### Comparing crystals of space group P-6m2 that contain tellurium by density of states near the Fermi level and lattice parameter a

Using PBEsol in Quantum ESPRESSO 7.5, we calculated the density of states near the Fermi level and lattice parameter a of 9 crystals of space group P-6m2 that contain tellurium, and the results are collected in the table below. Unlike the other columns, the mean atomic mass was not calculated but simply read off the chemical formula.

\begin{tabular}{lrrr}
\hline
crystal & DOS within 0.2 eV of the Fermi level (states/eV per atom) & a (Å) & mean atomic mass (u) \\
\hline
Cd3Te2Se & 0.331 & 4.1049 & 111.9 \\
Cd2TeSe & 0.167 & 4.1119 & 107.8 \\
Cr2SbTe & 0.578 & 3.9961 & 88.3 \\
ScZn2Te3F & 0.150 & 3.9304 & 82.5 \\
Ni2TeSe & 0.617 & 3.8354 & 81.0 \\
Fe2TeSe & 1.022 & 3.9048 & 79.6 \\
V2TeSe & 0.733 & 3.7837 & 77.1 \\
Cu4TeSeS2 & 0.688 & 3.6583 & 65.6 \\
Li6TeC & 0.110 & 4.2477 & 22.7 \\
\hline
\end{tabular}

Where the density of states near the Fermi level is higher, the lattice parameter a is usually smaller. The comparison of Cd3Te2Se with ScZn2Te3F goes against the trend. With 0.331 states/eV per atom to 0.150 states/eV per atom, Cd3Te2Se has the higher density of states near the Fermi level, but with 4.1049 Å to 3.9304 Å, its lattice parameter a is the larger of the two.

Averaged over the 6 crystals that contain selenium, the lattice parameter a is 3.8998 Å. For the others, it is 4.0581 Å. No crystal in the table has a lattice parameter a above that of Li6TeC, which comes to 4.2477 Å, and none falls below that of Cu4TeSeS2, at 3.6583 Å.